Let's look at 9 crystals of space group Cm that contain selenium. We use GPAW with PBE to calculate their band gaps, and the table sums them up. The structures we start from come out of an earlier relaxation with PBEsol, not with the method used here. The formula alone fixes the mean atomic mass, so that column needs no calculation.

```
crystal     band gap (eV)  mean atomic mass (u)
Pb4TeSe2S             0.4                 143.3
Cd2TeSe               0.5                 107.8
Cd6TeSe4S             0.4                  95.8
PtSn3Se7S             0.3                  94.7
Cd6Te2SeS3            0.6                  92.1
Cd4Se3S               0.7                  89.8
ZnCd3Se4              0.7                  89.8
Cd6TeSe2S3            0.5                  88.0
Zn4Se3S               1.5                  66.3
```

Of all these crystals, PtSn3Se7S shows the smallest band gap at 0.3 eV, while Zn4Se3S reaches 1.5 eV, the largest band gap here. If we compare any two crystals, the one with the larger band gap most often has the lower mean atomic mass. Not every pair follows it. Cd2TeSe has a band gap of 0.5 eV and PtSn3Se7S one of 0.3 eV, but the mean atomic mass of Cd2TeSe is 107.8 u, which is higher than the 94.7 u of PtSn3Se7S. If we split the table, the 5 crystals that contain tellurium average 0.5 eV in band gap, while the rest average 0.8 eV.